### Worked example: lattice parameter c, formation energy and mean nearest-neighbour distance of crystals with the rutile structure that contain oxygen

Consider the following 6 crystals with the rutile structure that contain oxygen. Their lattice parameter c, formation energy and mean nearest-neighbour distance were calculated using the unnamed plane-wave code at the r2SCAN+D3(BJ) level, and the results are given in the table.

```
crystal   c (Å)  formation energy (eV/atom)  mean nearest-neighbour distance (Å)
SiO2     2.6648                     -2.9420                                1.757
TiO2     2.9491                     -3.3382                                1.945
RuO2     3.1027                     -1.1899                                1.930
IrO2     3.1580                     -0.9488                                1.954
SnO2     3.1963                     -1.9260                                2.053
CO2      4.6172                     -1.3993                                1.160
```

The mean nearest-neighbour distance is largest for SnO2 (2.053 Å) and smallest for CO2 (1.160 Å). In this table there is no clear relation between the lattice parameter c and the mean nearest-neighbour distance.